For 10 films that contain zirconium, the surface energy and mean nearest-neighbour distance listed here come from calculations with MACE-MPA-0, carried out in MACE.

```
crystal,crystal structure,film,surface energy (J/m²),mean nearest-neighbour distance (Å)
ZrO2(010),P2_1/c,10.4 Å,2.12,2.061
ZrHfO4(100),Cmmm,3.5 Å,1.60,2.064
ZrTiN2(110),P4/mmm,8.8 Å,1.27,2.156
ZrTaC2(110),P4/mmm,9.1 Å,1.94,2.222
ZrNi(010),Cmcm,9.9 Å,1.44,2.642
ZrHfSe4(11-20),R-3m,7.4 Å,0.38,2.646
ZrGe(100),Pnma,3.5 Å,1.82,2.696
Zr2CuOs(110),P4/mmm,6.9 Å,1.62,2.765
ZrTe(100),Pnma,14.8 Å,1.10,2.905
ZrHf(11-20),WC type,9.7 Å,1.78,3.048
```

At one end of the range stands ZrO2(010), whose surface energy of 2.12 J/m² is the highest here. At the other end is ZrHfSe4(11-20), with 0.38 J/m². Knowing the mean nearest-neighbour distance of a crystal here says little about its surface energy, as the two do not follow each other in any clear way.